**Memo on band gaps of crystals that contain barium**

The band gaps of 11 crystals that contain barium are tabulated below. I obtained them from calculations with r2SCAN, carried out in GPAW. All structures used here had already been relaxed with LDA. I derived the mean atomic mass from each formula. It is not an output of the calculations.

```
crystal	structure	band gap (eV)	mean atomic mass (u)
Ba2TiSnO6	Fm-3m	3.596	54
Ba2HfTiO6	P4mm	3.008	60
Ba2ZrHfO6	Fm-3m	3.974	64
Ba2ZrPbO6	P4/mmm	2.217	67
BaSrHf2O6	Amm2	4.309	68
BaLiTeF	P4/nmm	3.058	73
BaCuSeF	P4/nmm	1.675	75
BaCuTeF	P4/nmm	1.122	87
BaAgTeF	P4/nmm	2.189	98
BaAuTeF	P4/nmm	0.854	120
BaSrPt2As2	P-3m1	0.000	127
```

BaSrHf2O6 has the largest band gap in the table, at 4.309 eV, and BaSrPt2As2 the smallest band gap, at 0.000 eV. The data show an inverse link between band gap and mean atomic mass, although some crystals may not follow it. I find that BaSrHf2O6 and Ba2HfTiO6 break the tendency. BaSrHf2O6 has the larger band gap (4.309 eV to 3.008 eV), while its mean atomic mass, 68 u, is higher than that of Ba2HfTiO6, 60 u. The series BaCuTeF 1.122 eV, BaAgTeF 2.189 eV, BaAuTeF 0.854 eV changes one element down a group of the periodic table, yet the band gap goes up at some steps and down at others.

These calculations do not show whether all of these crystals can be made. Some of them exist only on paper.